# Worked example: electron affinity, surface energy and ionisation energy of films with (100) faces

The table below lists the calculated electron affinity, surface energy and ionisation energy of 11 films with (100) faces, obtained with r2SCAN in GPAW.

| crystal | crystal structure | film | electron affinity (eV) | surface energy (J/m²) | ionisation energy (eV) |
|---|---|---|---|---|---|
| Ga2InSb3(100) | I-4m2 | 8.9 Å | 3.987 | 0.50 | 4.7 |
| AlIn2Sb3(100) | I-4m2 | 6.8 Å | 4.536 | 0.54 | 4.9 |
| SrHBr(100) | P4/nmm | 12.5 Å | 1.110 | 0.50 | 5.5 |
| ZrSeO(100) | P4/nmm | 9.1 Å | 4.104 | 1.01 | 5.5 |
| Cd2SeS(100) | P4/nmm | 8.0 Å | 4.499 | 0.37 | 5.6 |
| Al2InP3(100) | Imm2 | 5.9 Å | 4.829 | 0.97 | 5.7 |
| InHO2(100) | Pmn2_1 | 5.0 Å | 4.353 | 1.49 | 6.3 |
| HfO2(100) | P4_2/nmc | 3.5 Å | 2.014 | 1.13 | 6.4 |
| SnSiO4(100) | P-42_1m | 9.1 Å | 4.990 | 1.10 | 7.7 |
| ZrHfO4(100) | Cmmm | 13.7 Å | 3.528 | 1.11 | 7.7 |
| ZrO2(100) | P4_2/mnm | 9.7 Å | 3.406 | 1.30 | 7.9 |

Of all entries, InHO2(100) shows the highest surface energy (1.49 J/m²), while Cd2SeS(100) shows the lowest (0.37 J/m²). As a rule, though not without exceptions, a higher surface energy goes together with a higher ionisation energy in this table. Compare AlIn2Sb3(100) with Cd2SeS(100). With 0.54 J/m² against 0.37 J/m², AlIn2Sb3(100) has the higher surface energy, and still its ionisation energy is lower: 4.9 eV against 5.6 eV. Both HfO2(100) and ZrHfO4(100) have close values of surface energy (1.13 J/m² and 1.11 J/m²), yet HfO2(100) has an ionisation energy of 6.4 eV and ZrHfO4(100) one of 7.7 eV. Among the crystals, 6 contain oxygen. Their mean surface energy is 1.19 J/m², while that of the others is 0.58 J/m².